### Computed work function and density of states near the Fermi level across films that contain silicon

For 6 films that contain silicon, the work function and density of states near the Fermi level were calculated with r2SCAN using the unnamed plane-wave code, and the results are given below. These calculations start from structures relaxed with another method, PBE.

| crystal | crystal structure | film | work function (eV) | DOS within 0.2 eV of the Fermi level (states/eV per atom) |
|---|---|---|---|---|
| Ru4Si2GePb(100) | – | 10 Å, Pb at the surface | 4.108 | 0.75 |
| NiSi(001) | Pnma | 5.6 Å | 4.403 | 0.64 |
| Ti2AlPt2Si3(010) | – | 9 Å, Al at the surface | 4.603 | 0.55 |
| WSiGe(010) | Pmmn | 4.0 Å | 4.604 | 1.04 |
| NiPdSi2(001) | P2_1/m | 5.9 Å | 4.643 | 0.51 |
| NiPdSiGe(100) | Pmn2_1 | 8.4 Å | 4.671 | 0.42 |

Of all entries, WSiGe(010) has the highest density of states near the Fermi level, 1.04 states/eV per atom, and NiPdSiGe(100) the lowest, 0.42 states/eV per atom. Most crystals with a higher density of states near the Fermi level show a smaller work function, although the pattern is not strict. Compare WSiGe(010) and NiSi(001): the density of states near the Fermi level is 1.04 states/eV per atom for WSiGe(010) and 0.64 states/eV per atom for NiSi(001), yet the work function of WSiGe(010), 4.604 eV, is larger than that of NiSi(001), 4.403 eV. The 3 crystals that contain nickel have a mean density of states near the Fermi level of 0.52 states/eV per atom, the others a mean of 0.78 states/eV per atom.